A table of volume per atom and elastic constant C11 for crystals of space group P4/mmm that contain selenium

For this exercise we take 19 crystals of space group P4/mmm that contain selenium and tabulate their volume per atom and elastic constant C11, values that were calculated with PBE using VASP.

| crystal | volume per atom (Å³) | C11 (GPa) |
|---|---|---|
| CaTiSeO2 | 16.160 | 278.98 |
| TiPbSeO2 | 16.882 | 243.40 |
| AlGeAsSe | 20.354 | 138.83 |
| YPbPSe | 26.104 | 123.67 |
| Ge2SeS | 21.445 | 119.36 |
| MgZnSe2 | 20.149 | 113.27 |
| NaLiSc2Se4 | 21.245 | 110.77 |
| AlSnAsSe | 23.028 | 109.82 |
| NaLiAl2Se4 | 19.686 | 107.90 |
| Ca2ZnCdSe4 | 24.393 | 101.53 |
| NaLiLa2Se4 | 27.492 | 94.95 |
| GeSnSeS | 24.138 | 93.13 |
| CdSnSeS | 24.308 | 85.77 |
| Cd2TeSe | 26.291 | 81.07 |
| Pb2TeSe | 32.902 | 74.67 |
| LiInSe | 25.903 | 48.20 |
| SrLi4Se2Br2 | 26.088 | 45.32 |
| Li4PbSe2I2 | 28.306 | 41.55 |
| NaInSe | 31.949 | 30.63 |

The elastic constant C11 and the volume per atom tend to move in opposite directions: where the elastic constant C11 is higher, the volume per atom is usually smaller. A case that runs against it is YPbPSe, whose elastic constant C11 of 123.67 GPa exceeds the 107.90 GPa of NaLiAl2Se4, while its volume per atom of 26.104 Å³ is larger than the value for NaLiAl2Se4, 19.686 Å³. These results say nothing about whether each crystal can be made in practice, and a few of them exist so far only on paper.